We calculated the density, formation energy, lattice parameter a and band gap of 17 crystals with the spinel structure. The method was r2SCAN, and the program was VASP. The results are in the table.

```
crystal,density (g/cm³),formation energy (eV/atom),a (Å),band gap (eV)
NaTi2O4,3.760,-3.035,8.643,0.0
ZnAl2O4,4.616,-2.951,8.081,4.8
Al2CoO4,4.440,-2.783,8.089,2.1
Ti2CoO4,4.799,-2.657,8.459,0.0
K2MoO4,3.231,-2.278,9.930,5.0
LiCu2F4,4.420,-1.976,8.578,0.0
LiAg2F4,5.215,-1.713,9.129,0.0
GeFe2O4,5.592,-1.586,8.387,0.0
In2NiO4,6.595,-1.462,8.920,0.0
Zr2SiN4,5.351,-1.374,8.714,0.0
LiAu2F4,8.023,-1.235,9.243,0.0
CaCo2S4,3.682,-0.817,10.107,1.2
CuRh2S4,5.604,-0.585,9.805,0.0
Co2NiS4,5.044,-0.562,9.294,0.0
CuRh2Se4,7.099,-0.484,10.308,0.0
CuRh2Te4,7.732,-0.411,11.024,0.0
SiSn2N4,6.700,-0.171,8.607,2.0
```

LiAu2F4 had the highest density in the table, 8.023 g/cm³. K2MoO4 had the lowest, 3.231 g/cm³. A higher density generally went with a higher formation energy. This was a tendency, not a strict rule. An exception appeared with Ti2CoO4. Its density of 4.799 g/cm³ exceeded the 3.682 g/cm³ of CaCo2S4. Its formation energy of -2.657 eV/atom was nonetheless lower than that of CaCo2S4, which was -0.817 eV/atom. In2NiO4 and SiSn2N4 had nearly the same density, 6.595 g/cm³ and 6.700 g/cm³. Their formation energy differed clearly: -1.462 eV/atom against -0.171 eV/atom.